Calculated mean nearest-neighbour distance, formation energy and density of crystals of space group C2/m

Calculated mean nearest-neighbour distance, formation energy and density are tabulated for 10 crystals of space group C2/m. Calculations were done with MACE-MPA-0 in MACE.

| crystal | mean nearest-neighbour distance (Å) | formation energy (eV/atom) | density (g/cm³) |
|---|---|---|---|
| Sc2Ti2O7 | 1.891 | −3.462 | 3.324 |
| YScSi2O7 | 1.741 | −3.364 | 3.629 |
| Y2Sc3N5 | 2.288 | −1.824 | 4.930 |
| Ti2TaNbO8 | 2.011 | −2.957 | 5.996 |
| Eu3Zn6As4P2 | 2.598 | −0.713 | 6.273 |
| Sr2InSbN4 | 2.342 | −0.208 | 6.506 |
| Sn3Pb4Te7 | 3.226 | −0.377 | 7.188 |
| Nb3Cr2N5 | 2.064 | −0.718 | 7.355 |
| TlBiSeS | 2.987 | −0.451 | 7.379 |
| Nb2Co7 | 2.429 | −0.120 | 9.001 |

The density ranges from 3.324 g/cm³ for Sc2Ti2O7 to 9.001 g/cm³ for Nb2Co7. A higher density mostly goes with a higher formation energy here.

Compare Nb3Cr2N5 (density 7.355 g/cm³, formation energy −0.718 eV/atom) with Sr2InSbN4 (density 6.506 g/cm³, formation energy −0.208 eV/atom). Nb3Cr2N5 has the higher density, yet the lower formation energy. The 3 crystals that contain scandium have a mean density of 3.961 g/cm³, the others a mean of 7.100 g/cm³.